We report the minimum optical phonon frequency, formation energy and elastic constant C11 of 9 crystals of space group I-4m2, calculated at the MACE-MPA-0 level with MACE. Mean atomic mass is derived from composition, not from the calculations.

| crystal | min. optical phonon at Γ (cm⁻¹) | formation energy (eV/atom) | C11 (GPa) | mean atomic mass (u) |
|---|---|---|---|---|
| MnCdTeSe | 30 | -0.4191 | 61.28 | 93.48 |
| Si4Pb | 40 | 0.2435 | 101.70 | 63.91 |
| In3Sb2P | 43 | -0.1281 | 78.97 | 103.16 |
| In3SbAs2 | 47 | -0.1913 | 78.28 | 102.68 |
| Ag3Pd3Sb2 | 50 | -0.2036 | 116.56 | 110.80 |
| AlIn2As3 | 57 | -0.3052 | 101.00 | 80.23 |
| LaGa2FePt | 64 | -0.5989 | 118.15 | 105.86 |
| ZnGaCuIr | 70 | -0.2337 | 211.18 | 97.72 |
| Ti2Mo2CN | 100 | -0.5695 | 417.91 | 52.28 |

A higher elastic constant C11 mostly goes with a higher minimum optical phonon frequency, though not in every case. Compared with In3SbAs2, Si4Pb has a higher elastic constant C11 (101.70 GPa versus 78.28 GPa) and yet a lower minimum optical phonon frequency (40 cm⁻¹ versus 47 cm⁻¹). The highest elastic constant C11 in the table belongs to Ti2Mo2CN (417.91 GPa), the lowest to MnCdTeSe (61.28 GPa).